Density and volume per atom of crystals of space group R-3m

For 11 crystals of space group R-3m, density and volume per atom were computed using r2SCAN in the unnamed code, and the results are collected below. Mean atomic mass follows from the chemical formula alone and is given for comparison.

| crystal | density (g/cm³) | volume per atom (Å³) | mean atomic mass (u) |
|---|---|---|---|
| Os | 22.5 | 14.05 | 190.23 |
| Re | 20.8 | 14.85 | 186.21 |
| AuSi | 11.0 | 17.02 | 112.53 |
| Ag2ClF | 6.4 | 17.43 | 67.55 |
| MgCdSe2 | 5.6 | 21.81 | 73.66 |
| SbS | 5.6 | 22.82 | 76.91 |
| Sc2Si | 2.8 | 23.42 | 39.33 |
| K2IF | 3.1 | 29.76 | 56.02 |
| Tl | 11.4 | 29.84 | 204.38 |
| Cl | 1.9 | 30.81 | 35.45 |
| Cs | 1.8 | 125.37 | 132.91 |

Crystals with a larger volume per atom mostly have a lower density, though not in every case. Tl and MgCdSe2 go against this: Tl has the larger volume per atom (29.84 Å³ against 21.81 Å³), yet its density is higher, 11.4 g/cm³ against 5.6 g/cm³. Why Tl is denser than MgCdSe2 despite a larger volume per atom: heavier atoms. They weigh 204.38 u on average in Tl and 73.66 u in MgCdSe2. With density equal to mean atomic mass over volume per atom, this is the reason. The volume per atom ranges from 14.05 Å³ for Os to 125.37 Å³ for Cs.